This table holds calculated values of the effective electron mass and minimum direct gap for 6 crystals of four elements. The calculations were done in FLEUR at the PBEsol level. The mean atomic mass is simply worked out from the formula, so it is not a result of the calculations.

| crystal | structure | electron mass (mₑ) | mean atomic mass (u) | minimum direct gap (eV) |
|---|---|---|---|---|
| Al2InP2N | I-4m2 | 0.082 | 41 | 0.3 |
| AlGa2P2N | Imm2 | 0.110 | 40 | 0.4 |
| Sr2HfPbO6 | P4/mmm | 0.214 | 66 | 1.2 |
| ScGaInN3 | P3m1 | 0.368 | 45 | 1.8 |
| YSc2InN4 | R-3m | 0.382 | 44 | 1.5 |
| La2ScInO6 | Fm-3m | 0.758 | 53 | 2.8 |

For the effective electron mass, the two extremes are La2ScInO6, at 0.758 mₑ, and Al2InP2N, at 0.082 mₑ. Crystals with a larger minimum direct gap mostly have a larger effective electron mass as well, although this is a tendency rather than a strict rule. Not every pair follows this. Although ScGaInN3 has a larger minimum direct gap than YSc2InN4 (1.8 eV against 1.5 eV), its effective electron mass is smaller (0.368 mₑ against 0.382 mₑ). The 3 crystals that contain scandium have a mean effective electron mass of 0.503 mₑ, while the others have a mean of 0.135 mₑ.